### Refractive index, shear modulus and Debye temperature of crystals that contain beryllium

Collected below are 7 crystals that contain beryllium and their refractive index, shear modulus and Debye temperature, each value the result of an r2SCAN calculation in the unnamed plane-wave code.

| crystal | structure | long-wavelength refractive index | shear modulus (GPa) | elastic Debye temperature (K) |
|---|---|---|---|---|
| BeTeO4 | I-4 | 1.69 | 19 | 300.8 |
| ZnBe3SeS3 | R3m | 2.30 | 53 | 513.5 |
| Be3CdSeS3 | R3m | 2.35 | 42 | 429.3 |
| ZnBe3Se4 | P-43m | 2.40 | 47 | 400.4 |
| Be2CdHgS4 | P3m1 | 2.43 | 29 | 299.9 |
| BeCd3Se2S2 | Cmm2 | 2.43 | 22 | 246.9 |
| BeCd2Se2S | I-4m2 | 2.43 | 23 | 251.5 |

For refractive index, the 4 crystals that contain cadmium average 2.41, against 2.13 for the others. As a rule, the Debye temperature falls as the refractive index rises in this table. Be3CdSeS3 and BeTeO4 go against this tendency. Be3CdSeS3 has the higher refractive index (2.35 against 1.69), yet its Debye temperature is higher than that of BeTeO4: 429.3 K compared with 300.8 K.